Calculated mean nearest-neighbour distance and Young's modulus of crystals of space group C2

For a first look at crystals of space group C2, the table shows the mean nearest-neighbour distance and Young's modulus of 16 of them, as calculated with MACE-MPA-0+D3(BJ) in MACE 0.3.16.

| crystal | mean nearest-neighbour distance (Å) | Young's modulus (GPa) |
|---|---|---|
| AlIn3Hg2Te8 | 2.7540 | 36.62 |
| HfTiI8 | 2.7111 | 16.19 |
| Al3InHg2Te8 | 2.6778 | 41.74 |
| Ga2In8As8PN | 2.4841 | 58.73 |
| ZrHf2Ti2S10 | 2.4591 | 65.35 |
| Nb2BiSbCl16 | 2.3936 | 11.11 |
| In2Cu2TeS3 | 2.3810 | 53.88 |
| TaNbCl8 | 2.3778 | 20.67 |
| Al2Ag2SeS3 | 2.3478 | 38.46 |
| TiZnAs2S8 | 2.2186 | 36.86 |
| AlGaP2S8 | 2.0874 | 46.62 |
| LaYNb2O8 | 1.9852 | 144.09 |
| Y2TaNbO8 | 1.9764 | 178.04 |
| La4SeSO12 | 1.9360 | 108.49 |
| ScHf2AlO7 | 1.9004 | 186.11 |
| Ge2CO6 | 1.5579 | 104.47 |

The Young's modulus and the mean nearest-neighbour distance tend to move in opposite directions: where the Young's modulus is higher, the mean nearest-neighbour distance is mostly smaller. The trend is not followed by Ga2In8As8PN and TiZnAs2S8. The Young's modulus of Ga2In8As8PN is higher (58.73 GPa, against 36.86 GPa for TiZnAs2S8), while the mean nearest-neighbour distance of Ga2In8As8PN, at 2.4841 Å, is larger than the 2.2186 Å of TiZnAs2S8. The crystals that contain oxygen, 5 in all, have a mean Young's modulus of 144.24 GPa, while the other crystals have a mean of 38.75 GPa.